**Crystals that contain carbon and their calculated formation energy and mean nearest-neighbour distance**

Using PET-OMat-S in UPET, we obtain the formation energy and mean nearest-neighbour distance of 10 crystals that contain carbon. The table below lists the results. We take the mean atomic mass directly from the formula rather than from the calculations.

<table>
<tr><th>crystal</th><th>formation energy (eV/atom)</th><th>mean nearest-neighbour distance (Å)</th><th>mean atomic mass (u)</th></tr>
<tr><td>TaBC2 (P6_3mc)</td><td>0.542</td><td>1.790</td><td>53.9</td></tr>
<tr><td>Cr3RuCN3 (P3m1)</td><td>-0.219</td><td>1.995</td><td>38.9</td></tr>
<tr><td>InAgB2C2 (P-3m1)</td><td>0.357</td><td>2.012</td><td>44.7</td></tr>
<tr><td>Si5Ge2C3 (Cm)</td><td>0.174</td><td>2.015</td><td>32.2</td></tr>
<tr><td>Ti2Ru2CN (I-4m2)</td><td>-0.376</td><td>2.048</td><td>54.0</td></tr>
<tr><td>Ta4W2CN5 (Pm)</td><td>-0.801</td><td>2.074</td><td>97.8</td></tr>
<tr><td>TaNbWC3 (P-62c)</td><td>-0.042</td><td>2.130</td><td>82.3</td></tr>
<tr><td>W3C (Pnma)</td><td>0.166</td><td>2.211</td><td>140.9</td></tr>
<tr><td>Mo2AlC (P6_3/mmc)</td><td>-0.202</td><td>2.284</td><td>57.7</td></tr>
<tr><td>Ta4P3C (Pm-3m)</td><td>-0.243</td><td>2.468</td><td>103.6</td></tr>
</table>

In most cases, a crystal with a larger mean nearest-neighbour distance also has a higher mean atomic mass. The tendency does not hold for Si5Ge2C3 and TaBC2. With 2.015 Å against 1.790 Å, Si5Ge2C3 has the larger mean nearest-neighbour distance, yet its mean atomic mass is lower: 32.2 u against 53.9 u. The mean nearest-neighbour distance ranges from 1.790 Å for TaBC2 to 2.468 Å for Ta4P3C.